## Values of band gaps for crystals of three elements

We calculated band gaps for 13 crystals of three elements. The method was TPSS and the program was VASP. The results are collected in the table below. The atomic positions and cell shapes had already been relaxed with PBEsol. The present calculations start from those structures. The mean atomic mass follows from the formula alone. No calculation of the crystal is needed for it.

```json
[
  {"crystal": "OsSbS (P2_1/c)", "mean atomic mass (u)": 115, "band gap (eV)": 1.20},
  {"crystal": "GeSnTe2 (Cm)", "mean atomic mass (u)": 112, "band gap (eV)": 0.27},
  {"crystal": "PdPtS2 (P-3m1)", "mean atomic mass (u)": 91, "band gap (eV)": 0.00},
  {"crystal": "ZrHf3N4 (Pm-3m)", "mean atomic mass (u)": 85, "band gap (eV)": 0.00},
  {"crystal": "Zn3CdSe4 (Amm2)", "mean atomic mass (u)": 78, "band gap (eV)": 1.34},
  {"crystal": "InAg7O4 (P2/m)", "mean atomic mass (u)": 78, "band gap (eV)": 0.28},
  {"crystal": "CoPtO2 (R-3m)", "mean atomic mass (u)": 72, "band gap (eV)": 0.00},
  {"crystal": "YIn3N4 (R-3m)", "mean atomic mass (u)": 61, "band gap (eV)": 0.69},
  {"crystal": "V2CrFe (P4/mmm)", "mean atomic mass (u)": 52, "band gap (eV)": 0.00},
  {"crystal": "Hf3TiH8 (I4/mmm)", "mean atomic mass (u)": 49, "band gap (eV)": 0.00},
  {"crystal": "Mg5Cd3S8 (P-42m)", "mean atomic mass (u)": 45, "band gap (eV)": 2.62},
  {"crystal": "ZrBeSi (P6_3/mmc)", "mean atomic mass (u)": 43, "band gap (eV)": 0.00},
  {"crystal": "MgCrO4 (I4_1/amd)", "mean atomic mass (u)": 23, "band gap (eV)": 2.01}
]
```

Knowing the band gap of a crystal here tells us little about its mean atomic mass. The two are not clearly related. For the band gap, a mean of 1.27 eV holds for the 3 crystals that contain sulfur, and a mean of 0.46 eV for the others.